## Mean nearest-neighbour distance and Young's modulus across a set of crystals that contain phosphorus

For 10 crystals that contain phosphorus, we calculated the mean nearest-neighbour distance and Young's modulus with PET-MAD-S 1.6+D3(BJ) in UPET 0.3.1, and the results are listed in the table. The mean atomic mass follows from the formula of each crystal and was not calculated.

```
crystal            mean nearest-neighbour distance (Å)  Young's modulus (GPa)  mean atomic mass (u)
GaInP2 (P-4m2)                                  2.4127                  100.5                    62
Al3AsP2 (Cm)                                    2.3760                  115.1                    36
SiBPN4 (R3)                                     1.4930                  241.1                    18
Al2Ga5As5P2 (R3m)                               2.4025                  106.8                    60
CsK2P (Heusler)                                 3.4780                   22.5                    61
Ta2Nb4AsP5 (Imm2)                               2.5258                  253.2                    80
Mg3SbP (P3m1)                                   2.6853                   41.6                    45
ZnAl2P2I2 (Fmm2)                                2.3942                   39.7                    62
K4AgAuP2 (C2/m)                                 2.8546                   34.7                    65
In5As2P3 (R3m)                                  2.5648                   71.4                    82
```

The Young's modulus runs from 22.5 GPa for CsK2P up to 253.2 GPa for Ta2Nb4AsP5. Compare mean nearest-neighbour distance and Young's modulus and you find that the larger the mean nearest-neighbour distance, the lower the Young's modulus, in most but not all cases. A counterexample is Ta2Nb4AsP5, which has a larger mean nearest-neighbour distance than ZnAl2P2I2 (2.5258 Å against 2.3942 Å) and still a Young's modulus that is higher (253.2 GPa against 39.7 GPa).

Not every crystal in this list is necessarily one that can be made. Calculations like these do not decide that, and some of the crystals exist only on paper.